### The lattice parameter a, density and maximum zone-centre phonon frequency without LO shift of crystals with the rock-salt structure that contain selenium

Each of the 8 crystals with the rock-salt structure that contain selenium in this table comes with its lattice parameter a, density and maximum zone-centre phonon frequency without LO shift, as calculated with MACE-MPA-0 in MACE.

```
crystal	a (Å)	density (g/cm³)	max. phonon at Γ, no LO shift (cm⁻¹)
SnSe	6.0457	5.94	38.0
CaSe	5.9743	3.71	157.1
PbSe	6.2293	7.86	41.0
CdSe	5.7422	6.71	76.4
SrSe	6.2990	4.43	128.3
MgSe	5.5003	4.12	173.3
YSe	5.7764	5.79	169.6
BaSe	6.6692	4.84	105.6
```

Crystals with a higher maximum zone-centre phonon frequency without LO shift tend to have a lower density, though not in every case. The trend does not hold for YSe and SrSe. With 169.6 cm⁻¹ against 128.3 cm⁻¹, YSe is the one whose maximum zone-centre phonon frequency without LO shift is higher, but its density is higher (5.79 g/cm³ against 4.43 g/cm³). No crystal in the table exceeds the density of PbSe, at 7.86 g/cm³, and none falls below that of CaSe, at 3.71 g/cm³.